# Calculated density, mean nearest-neighbour distance and density of states near the Fermi level of crystals that contain aluminium

Calculations with r2SCAN, carried out in GPAW, provided the density, mean nearest-neighbour distance and density of states near the Fermi level of the 15 crystals that contain aluminium given in the table. Unlike the other columns, the mean atomic mass is not obtained from the calculations but from the formula of each crystal.

```
crystal         structure  mean atomic mass (u)  density (g/cm³)  mean nearest-neighbour distance (Å)  DOS within 0.2 eV of the Fermi level (states/eV per atom)
TiAlN2             P4/nmm                    26            4.759                               2.0255                                                        0.2
AlGaAsN              P3m1                    46            4.742                               2.1012                                                        0.1
V2AlC            P6_3/mmc                    35            4.912                               2.1933                                                        0.5
Ti4AlAsC2           P-6m2                    40            4.841                               2.2882                                                        0.5
Al2Co4Si3Ge            Cm                    45            5.981                               2.2981                                                        0.3
Ti3TaAl2C2           P3m1                    50            5.993                               2.3058                                                        0.3
Zr3TaAl2C2           P3m1                    67            6.719                               2.4316                                                        0.3
AlAuSe2               R3m                    95            6.126                               2.4411                                                        0.1
Al2CoCu            P4/mmm                    44            6.050                               2.4816                                                        0.4
Al2Cu              I4/mcm                    39            4.500                               2.5088                                                        0.3
Nb3AlPtW3              R3                   132           13.313                               2.5953                                                        1.1
Al2W         antifluorite                    79            7.017                               2.6341                                                        1.0
AlRu2Mo           Heusler                    81            9.556                               2.6374                                                        0.9
Al2Ga           CdI2 type                    41            4.187                               2.8284                                                        0.4
BaAlSi              P-6m2                    64            3.803                               2.8621                                                        0.5
```

- The densities and mean atomic masses in the table are broadly correlated: crystals with a higher density mostly show a higher mean atomic mass.
- Counter to this tendency, the mean atomic mass of V2AlC (35 u) is lower than that of BaAlSi (64 u), even though the density of V2AlC is higher (4.912 g/cm³ vs 3.803 g/cm³).
- The lower density of BaAlSi compared with V2AlC, despite its heavier atoms, is explained by its larger volume per atom, 28.004 Å³ against 11.905 Å³.
- A similar density does not imply a similar mean atomic mass, as the comparison of AlAuSe2 (6.126 g/cm³, 95 u) with Al2CoCu (6.050 g/cm³, 44 u) shows.